Table of maximum atomic spin moment and mean nearest-neighbour distance for crystals of space group Cm that contain tellurium

This table covers 7 crystals of space group Cm that contain tellurium. For each it gives maximum atomic spin moment and mean nearest-neighbour distance, as calculated with PBEsol using VASP.

```
crystal,max. spin moment of an atom (μB),mean nearest-neighbour distance (Å)
MnCdTe2,4.108,2.7039
MnHgTe2,4.088,2.7008
Mn2ZnCdTe4,4.253,2.6796
MnZnTe2,4.056,2.6314
CdCoTe2,1.526,2.5567
LiMnTeSe,3.876,2.5061
Mn2TeSe,4.012,2.5011
```

Crystals with a larger mean nearest-neighbour distance mostly have a larger maximum atomic spin moment too. An exception is CdCoTe2. It has a larger mean nearest-neighbour distance than Mn2TeSe (2.5567 Å and 2.5011 Å), yet a smaller maximum atomic spin moment (1.526 μB and 4.012 μB). The maximum atomic spin moment shows no steady trend along MnZnTe2 4.056 μB, MnCdTe2 4.108 μB, MnHgTe2 4.088 μB, where one element moves down its group.